Results for crystals that contain selenium: band gap, transverse speed of sound, formation energy and shear modulus

For 8 crystals that contain selenium, the band gap, transverse speed of sound, formation energy and shear modulus were calculated in GPAW at the r2SCAN+D3(BJ) level and are listed in the table.

| crystal | structure | band gap (eV) | transverse speed of sound (km/s) | formation energy (eV/atom) | shear modulus (GPa) |
|---|---|---|---|---|---|
| CdSe | NiAs type | 0.619 | 1.5 | -0.626 | 16 |
| ZnSe | zinc blende | 1.971 | 2.4 | -0.835 | 31 |
| ZnSe | wurtzite | 2.034 | 2.4 | -0.831 | 30 |
| ZnSe | rock salt | 0.000 | 2.6 | -0.539 | 44 |
| HgSe | zinc blende | 0.000 | 1.3 | -0.267 | 12 |
| CdSe | wurtzite | 1.124 | 1.6 | -0.729 | 14 |
| CdSe | zinc blende | 1.058 | 1.6 | -0.729 | 15 |
| CdSe | rock salt | 0.000 | 2.3 | -0.660 | 36 |

Of all entries, ZnSe (rock salt) reaches the highest transverse speed of sound with 2.6 km/s, while HgSe stays at 1.3 km/s, the lowest value listed. The shear modulus and the transverse speed of sound tend to rise together: where the shear modulus is higher, the transverse speed of sound is usually higher.

An exception appears with CdSe (NiAs type), whose shear modulus of 16 GPa exceeds that of CdSe (wurtzite) (14 GPa). Its transverse speed of sound, 1.5 km/s, is nevertheless lower than that of CdSe (wurtzite), 1.6 km/s. Crystals that contain zinc (3 of them) average 2.5 km/s in transverse speed of sound, compared with 1.7 km/s for the remaining entries. Replacing the element by the next one down its group lowers the transverse speed of sound every time: ZnSe (zinc blende) 2.4 km/s, CdSe (zinc blende) 1.6 km/s, HgSe 1.3 km/s.